Listed below are the band gaps of 17 crystals of three elements, as calculated with PBE in PySCF. Prior to these calculations, the structures were relaxed with PBEsol. Unlike the other quantities, the mean atomic mass was not calculated but derived from the formula.

| crystal | structure | mean atomic mass (u) | band gap (eV) |
|---|---|---|---|
| CsB3H3 | Fm-3m | 24.1 | 4.33 |
| ScTaO4 | Cmmm | 48.3 | 2.59 |
| LiNbO3 | Amm2 | 29.6 | 2.43 |
| K2SnCl6 | Fm-3m | 45.5 | 2.32 |
| GeSiC2 | P-4m2 | 31.2 | 1.58 |
| IrSbSe | Pca2_1 | 131.0 | 0.88 |
| ScAlN2 | P4/mmm | 25.0 | 0.71 |
| Al2BiSb | P-4m2 | 96.2 | 0.65 |
| In2SeS | Pmn2_1 | 85.2 | 0.60 |
| LiSbSe2 | P3m1 | 71.7 | 0.35 |
| Ta3Si5Ge | C2 | 84.0 | 0.00 |
| TaPtSi2 | Pmn2_1 | 108.0 | 0.00 |
| GeSnPb2 | P-6m2 | 151.4 | 0.00 |
| Ag2AuBr3 | P-3m1 | 108.7 | 0.00 |
| NbWC | P3m1 | 96.3 | 0.00 |
| GdCo3B2 | P6/mmm | 59.3 | 0.00 |
| K2WCl6 | Fm-3m | 52.7 | 0.00 |

An inverse relation between band gap and mean atomic mass is seen: the crystals with a larger band gap mostly show a lower mean atomic mass. An exception to this tendency is provided by IrSbSe and GdCo3B2: IrSbSe has the larger band gap of the two (0.88 eV against 0.00 eV), yet its mean atomic mass (131.0 u) is higher than that of GdCo3B2 (59.3 u). In the comparison of Al2BiSb with K2WCl6, a similar deviation is observed. The larger band gap is found for Al2BiSb, with 0.65 eV against 0.00 eV, while the mean atomic mass of Al2BiSb, 96.2 u, is higher than the 52.7 u calculated for K2WCl6. Compared with measurements, band gaps from PBE are usually too small.